# Young's modulus, Debye temperature and elastic constant C44 across a set of elemental crystals

Each row of the table is one of 10 elemental crystals, and the columns give the Young's modulus, Debye temperature and elastic constant C44. These numbers were not measured but calculated, with LDA in the unnamed code.

\begin{tabular}{lrrr}
\hline
crystal & Young's modulus (GPa) & elastic Debye temperature (K) & C44 (GPa) \\
\hline
Se (P3\_121) & 60.78 & 241.2 & 46.6 \\
Se (P3\_221) & 61.14 & 241.9 & 46.8 \\
Pt (fcc) & 190.25 & 241.9 & 78.5 \\
S (P3\_221) & 29.08 & 254.3 & 22.5 \\
Pd (fcc) & 158.60 & 297.9 & 80.9 \\
Al (hcp) & 60.22 & 372.4 & 13.3 \\
Rh (fcc) & 463.36 & 528.2 & 223.6 \\
Ru (fcc) & 543.50 & 578.0 & 286.6 \\
Si (diamond) & 155.65 & 631.0 & 75.8 \\
Fe (fcc) & 509.77 & 713.8 & 282.5 \\
\hline
\end{tabular}

Among these crystals, the elastic constant C44 is highest for Ru, where it reaches 286.6 GPa. It is lowest for Al, at 13.3 GPa. In this table, a higher elastic constant C44 mostly comes with a higher Young's modulus. We should read this as a tendency, since not every pair of crystals follows it. S does not follow this pattern. Its elastic constant C44 of 22.5 GPa is higher than the 13.3 GPa of Al, yet its Young's modulus, 29.08 GPa, is lower than that of Al (60.22 GPa).